### Computed values for crystals that contain carbon: effective electron mass, band gap, formation energy and mean nearest-neighbour distance

This table gives 9 crystals that contain carbon and their effective electron mass, band gap, formation energy and mean nearest-neighbour distance. All values come from HSE06 calculations run in VASP 6.6.1.

```
crystal	electron mass (mₑ)	band gap (eV)	formation energy (eV/atom)	mean nearest-neighbour distance (Å)
MgCN2 (I-42d)	0.718	5.4	-0.6132	1.427
Al4SeC2S (I-4)	0.307	2.3	-0.6085	2.077
Mg3ZnC4N8 (C2)	0.743	5.2	-0.4922	1.424
AlIn2Si3C3N3 (P31m)	0.298	3.4	-0.3749	1.875
MgZn3C4N8 (C2)	0.775	4.9	-0.2511	1.418
Ga4SeC2S (I-4)	0.310	2.2	-0.1982	2.105
InSiCN (P3m1)	0.251	2.7	-0.0953	1.892
Si3GeC2 (Cmc2_1)	0.293	1.9	0.0660	1.985
In4SeC2S (I-4)	0.099	1.3	0.1053	2.300
```

The band gap and the effective electron mass tend to rise together. A larger band gap usually goes with a larger effective electron mass. MgCN2 and MgZn3C4N8 are an exception. MgCN2 has the larger band gap (5.4 eV against 4.9 eV). Yet its effective electron mass is smaller, at 0.718 mₑ against 0.775 mₑ.